### Calculated density and volume per atom for crystals that contain antimony

The numbers below are calculated, not measured. They give density and volume per atom for 8 crystals that contain antimony, from SevenNet-0 runs in SevenNet 0.13.0. The mean atomic mass isn't a calculated result. It follows from the formula.

| crystal | structure | density (g/cm³) | volume per atom (Å³) | mean atomic mass (u) |
|---|---|---|---|---|
| FeSb | P6/mmm | 8.3 | 17.709 | 89 |
| Mn2NiCuBiSb | Pmm2 | 8.2 | 19.074 | 94 |
| Al2Ga3InSb6 | C2 | 6.2 | 24.898 | 92 |
| Ga2SbN | R3m | 6.1 | 18.858 | 69 |
| ScGeSbTe4 | Cccm | 5.7 | 30.996 | 107 |
| GaIn2SbAs2 | Imm2 | 5.3 | 29.696 | 95 |
| Ga2InSb2P | Imm2 | 5.1 | 28.631 | 88 |
| Al2SbAs | P-4m2 | 3.9 | 26.549 | 63 |

The volume per atom ranges from 17.709 Å³ for FeSb to 30.996 Å³ for ScGeSbTe4. Crystals with a larger volume per atom mostly have a lower density. It's a tendency, not a rule.

It doesn't hold for every pair. ScGeSbTe4 has a volume per atom of 30.996 Å³ and Al2SbAs one of 26.549 Å³. Still, the density of ScGeSbTe4 (5.7 g/cm³) is higher than that of Al2SbAs (3.9 g/cm³). Why is ScGeSbTe4 denser than Al2SbAs with more volume per atom? Its atoms are heavier on average, at 107 u against 63 u. For Ga2SbN the volume per atom is 18.858 Å³, for Mn2NiCuBiSb it is 19.074 Å³, so nearly the same. The density is 6.1 g/cm³ for Ga2SbN but 8.2 g/cm³ for Mn2NiCuBiSb.